## Electron affinity, ionisation energy and band gap for films with (001) faces

The electron affinity, ionisation energy and band gap of 14 films with (001) faces were calculated with r2SCAN in VASP 6.6.1 and are listed below. Structures: relaxed with PBEsol before these calculations.

```
crystal       crystal structure                    film  electron affinity (eV)  ionisation energy (eV)  band gap (eV)
KCl(001)              rock salt                   6.2 Å                     0.8                   6.553           5.79
CsI(001)              rock salt                   3.8 Å                     1.0                   5.569           4.61
AlN(001)              rock salt                   8.1 Å                     1.2                   4.984           3.81
MgF2(001)                rutile                   4.6 Å                     1.4                   7.955           6.52
Sc2GaN3(001)             I4/mmm                   6.6 Å                     2.1                   3.525           1.38
ZrO2(001)                rutile                   6.5 Å                     2.3                   6.760           4.50
NbGaO4(001)                C2/m                   6.3 Å                     3.0                   7.174           4.20
PbSe(001)             rock salt                  15.3 Å                     3.6                   4.518           0.91
CdSb(001)                  Pbca                   8.5 Å                     3.8                   4.647           0.88
AgCl(001)             rock salt                  16.3 Å                     4.0                   5.514           1.51
In2O3(001)                 C2/c                   5.3 Å                     5.0                   7.007           1.99
Ti2SeO3(001)                  –  9 Å, Se at the surface                     5.0                   6.956           1.93
CrO2(001)              P4_2/mnm                   5.8 Å                     5.7                   6.737           1.03
SnO2(001)                rutile                   8.0 Å                     5.7                   6.719           1.00
```

The largest band gap belongs to MgF2(001), at 6.52 eV. The smallest belongs to CdSb(001), at 0.88 eV. In most cases, the crystal with the larger band gap has the smaller electron affinity. Counterexample: In2O3(001) and PbSe(001). Band gap: 1.99 eV and 0.91 eV. Electron affinity: 5.0 eV and 3.6 eV. So In2O3(001) has the larger band gap and yet the larger electron affinity.